Point defects in crystals that contain tin: maximum shift of a host atom and outward shift of the neighbours

For 8 point defects in crystals that contain tin, the maximum shift of a host atom and outward shift of the neighbours given below were obtained from PBEsol calculations carried out in VASP 6.6.1.

```
crystal	crystal structure	defect	max. shift of a host atom (Å)	mean outward shift of neighbours (Å)
MgSnSb2	R3m	Sn vacancy, cell of 27 atoms	2.43	-0.7
Si8GeSn3	Cm	Si vacancy (site 1 of 8), cell of 35 atoms	1.19	-0.4
GeSn	P3m1	Sn vacancy (site 3 of 3), cell of 23 atoms	0.64	-0.6
LiLaSnP2	Pmmm	Sn vacancy, cell of 29 atoms	0.31	-0.1
ZnSnAsP	P3m1	Sn-on-As antisite, cell of 36 atoms	0.20	0.1
Mg2SiSnN4	I-4	Mg vacancy (site 1 of 2), cell of 31 atoms	0.19	0.2
Si2GeSnO8	C2/m	Ge-on-Si antisite, cell of 36 atoms	0.09	0.1
IrSnO4	I4_1md	Sn-on-Ir antisite, cell of 24 atoms	0.06	0.0
```

Maximum shift of a host atom and outward shift of the neighbours are negatively correlated in this set: crystals whose maximum shift of a host atom is larger mostly have a smaller outward shift of the neighbours. The Mg vacancy in Mg2SiSnN4 and the Sn-on-Ir antisite in IrSnO4 run counter to this tendency. With 0.19 Å, the Mg vacancy in Mg2SiSnN4 has a larger maximum shift of a host atom than the Sn-on-Ir antisite in IrSnO4 with 0.06 Å, but a larger outward shift of the neighbours: 0.2 Å compared with 0.0 Å. With 2.43 Å, the Sn vacancy in MgSnSb2 has the largest maximum shift of a host atom of all entries, whereas the maximum shift of a host atom of the Sn-on-Ir antisite in IrSnO4, 0.06 Å, is the smallest.